The table below collects the outward shift of the neighbours, defect formation energy and maximum shift of a host atom of 10 point defects in crystals that contain hydrogen, all of which were calculated with SevenNet-0 in SevenNet.

| crystal | crystal structure | defect | mean outward shift of neighbours (Å) | defect formation energy (eV) | max. shift of a host atom (Å) |
|---|---|---|---|---|---|
| InBiH6 | P4/mmm | Bi vacancy, cell of 31 atoms | 0.04 | −0.423 | 0.5 |
| CaH2 | Pnma | H vacancy (11-fold site), cell of 23 atoms | 0.00 | −0.229 | 0.1 |
| Ba3CaH8 | Pm-3m | Ca-on-Ba antisite, cell of 48 atoms | −0.23 | 0.179 | 0.2 |
| Ba3Na2SrLi2H12 | P-4m2 | Ba-on-Na antisite, cell of 40 atoms | 0.14 | 1.259 | 1.1 |
| PbHCl | P6_3/mmc | Cl vacancy, cell of 23 atoms | −0.01 | 2.448 | 0.1 |
| AgHF2 | R-3m | F vacancy, cell of 51 atoms | 0.02 | 3.118 | 0.4 |
| CsP2H5O8 | P-1 | O vacancy (site 7 of 8), cell of 31 atoms | −1.01 | 3.475 | 1.0 |
| GdH3O3 | P6_3/m | O vacancy, cell of 27 atoms | −1.10 | 4.007 | 1.1 |
| H4NF | P6_3mc | F vacancy, cell of 35 atoms | 0.24 | 4.358 | 0.3 |
| LaH2F | P6/mmm | La vacancy, cell of 31 atoms | 0.36 | 7.829 | 0.4 |

In this table, the defect formation energy and the maximum shift of a host atom do not appear to be related in any clear way.